Density, transverse speed of sound, longitudinal speed of sound and density of states near the Fermi level of 8 crystals of three elements, from r2SCAN calculations in VASP.

```
crystal           density (g/cm³)  transverse speed of sound (km/s)  longitudinal speed of sound (km/s)  DOS within 0.2 eV of the Fermi level (states/eV per atom)
Ta2NbP3 (P-3m1)               9.4                              3.12                               5.704                                                        0.6
In2AsP (P4/mmm)               6.4                              2.45                               4.486                                                        0.6
TaVC2 (P4/mmm)               10.4                              4.69                               7.773                                                        0.5
TiNbN2 (P4/mmm)               6.9                              4.91                               8.823                                                        0.5
V2FeMo (Heusler)              8.2                              3.80                               7.000                                                        0.4
HfNbC2 (P4/mmm)              10.3                              4.45                               7.329                                                        0.3
SrSi2Ge2 (P-3m1)              4.2                              2.79                               4.778                                                        0.2
Y3TlP4 (Pm-3m)                5.3                              2.92                               5.202                                                        0.2
```

Ranking by longitudinal speed of sound gives exactly the same order as ranking by transverse speed of sound. TiNbN2 tops the table in longitudinal speed of sound with 8.823 km/s, and In2AsP comes last with 4.486 km/s. For the 3 crystals that contain phosphorus, the mean longitudinal speed of sound is 5.131 km/s, compared with 7.141 km/s for the rest.